### Computed volume per atom and formation energy of crystals of space group I-4m2 that contain gold

Each row is one of 11 crystals of space group I-4m2 that contain gold. The columns hold volume per atom and formation energy. The values come from PET-MAD-S 1.6 calculations run in UPET 0.3.1.

| crystal | volume per atom (Å³) | formation energy (eV/atom) |
|---|---|---|
| TlAuSe2 | 25.6 | 0.010 |
| TlAuTe2 | 30.9 | -0.033 |
| In2AuBiSe2 | 30.8 | -0.222 |
| Au4BrN | 19.1 | 0.545 |
| Au4NCl | 18.5 | 0.534 |
| Au4IN | 20.0 | 0.555 |
| LaGa3Au | 20.2 | -0.707 |
| Au4NF | 17.0 | 0.384 |
| AlCuAu2 | 15.2 | -0.224 |
| MgGaAu | 21.0 | -0.111 |
| SrZnAu5 | 19.8 | -0.448 |

Knowing the volume per atom of a crystal here says little about its formation energy. The 4 crystals that contain nitrogen have a mean volume per atom of 18.6 Å³. The others have a mean of 23.4 Å³. The volume per atom ranges from 15.2 Å³ for AlCuAu2 to 30.9 Å³ for TlAuTe2. Au4IN and LaGa3Au share almost the same volume per atom: 20.0 Å³ against 20.2 Å³. Their formation energy differs clearly: 0.555 eV/atom against -0.707 eV/atom.